Crystals of space group F-43m that contain nitrogen: lattice parameter a, Debye temperature and minimum optical phonon frequency

The table below lists the lattice parameter a, Debye temperature and minimum optical phonon frequency of 6 crystals of space group F-43m that contain nitrogen. All values were calculated with PET-OMAD-S in UPET.

```
crystal  a (Å)  elastic Debye temperature (K)  min. optical phonon at Γ (cm⁻¹)
Si5CN8   7.571                           1112                            262.4
TiSi5N8  7.888                            986                            274.8
Hf5SiN8  8.805                            470                             60.0
Hf5GeN8  8.878                            446                             66.9
Zr5SiN8  8.884                            611                             69.2
GeSn5N8  8.911                            544                             94.4
```

Of all entries, Si5CN8 has the highest Debye temperature (1112 K) and Hf5GeN8 has the lowest Debye temperature (446 K). Crystals with a higher Debye temperature tend to have a higher minimum optical phonon frequency as well, though the trend has exceptions. The trend does not hold for Si5CN8 compared with TiSi5N8. Although Si5CN8 has the higher Debye temperature, 1112 K against 986 K, its minimum optical phonon frequency of 262.4 cm⁻¹ is lower than the 274.8 cm⁻¹ of TiSi5N8.